On the density of states near the Fermi level, maximum atomic spin moment and volume per atom of crystals that contain manganese

In this table you will find 7 crystals that contain manganese. I computed their density of states near the Fermi level, maximum atomic spin moment and volume per atom with PBE, running the unnamed code.

| crystal | DOS within 0.2 eV of the Fermi level (states/eV per atom) | max. spin moment of an atom (μB) | volume per atom (Å³) |
|---|---|---|---|
| MnPt3 (Cu3Au type) | 0.8 | 3.811 | 15.150 |
| MnNi2Sb (Heusler) | 0.6 | 3.564 | 13.944 |
| Ti2MnOs (Heusler) | 0.7 | 0.737 | 14.124 |
| LaMnBiAs (I4/mmm) | 1.1 | 3.160 | 24.667 |
| Mn2GaTlCo4 (R-3m) | 0.8 | 2.801 | 12.795 |
| MnAl2Co (P4/mmm) | 0.4 | 2.246 | 12.361 |
| MnNiP (P-62m) | 0.6 | 2.319 | 11.424 |

As a rough rule, the higher the density of states near the Fermi level, the larger the volume per atom, with some exceptions. Not every pair fits. For Mn2GaTlCo4 and Ti2MnOs the density of states near the Fermi level is 0.8 states/eV per atom and 0.7 states/eV per atom, the volume per atom 12.795 Å³ and 14.124 Å³, so Mn2GaTlCo4 has the smaller volume per atom in spite of its higher density of states near the Fermi level. I find the largest volume per atom for LaMnBiAs, at 24.667 Å³, and the smallest for MnNiP, at 11.424 Å³.